The following table holds calculated maximum zone-centre phonon frequency without LO shift, mean nearest-neighbour distance and density for 17 crystals of space group Pm that contain phosphorus. Tblite 0.8.0 was used with GFN1-xTB for all of them.

```
crystal      max. phonon at Γ, no LO shift (cm⁻¹)  mean nearest-neighbour distance (Å)  density (g/cm³)
Ga8Sb2As3P3                                323.13                                2.478              4.7
In8As7P                                    327.87                                2.618              5.5
In6As5P                                    327.88                                2.613              5.4
In8As5P3                                   338.22                                2.596              5.2
In6AsP5                                    340.70                                2.585              4.7
In10SbAsP8                                 348.99                                2.590              4.8
AlGaIn6P8                                  377.52                                2.511              4.3
AlGa3As3P                                  379.30                                2.435              4.4
Al7GaP8                                    385.19                                2.404              2.4
Al2Ga2As3P                                 386.05                                2.410              4.1
Al4As3P                                    398.28                                2.390              3.5
Al6As5P                                    405.78                                2.397              3.6
Al2Ga4SbP5                                 416.98                                2.416              3.7
Al8As5P3                                   417.14                                2.391              3.3
Al6SbAsP4                                  424.42                                2.387              3.0
Al10SbAsP8                                 442.19                                2.394              2.7
Al3BAs2P2                                  560.83                                2.227              3.3
```

The mean nearest-neighbour distance and the density tend to rise together. There may be exceptions. Compare Al7GaP8 with Al4As3P. Al7GaP8 has a mean nearest-neighbour distance of 2.404 Å, Al4As3P one of 2.390 Å. Still, Al7GaP8 has a lower density, with 2.4 g/cm³ against 3.5 g/cm³. The density ranges from 2.4 g/cm³ for Al7GaP8 to 5.5 g/cm³ for In8As7P.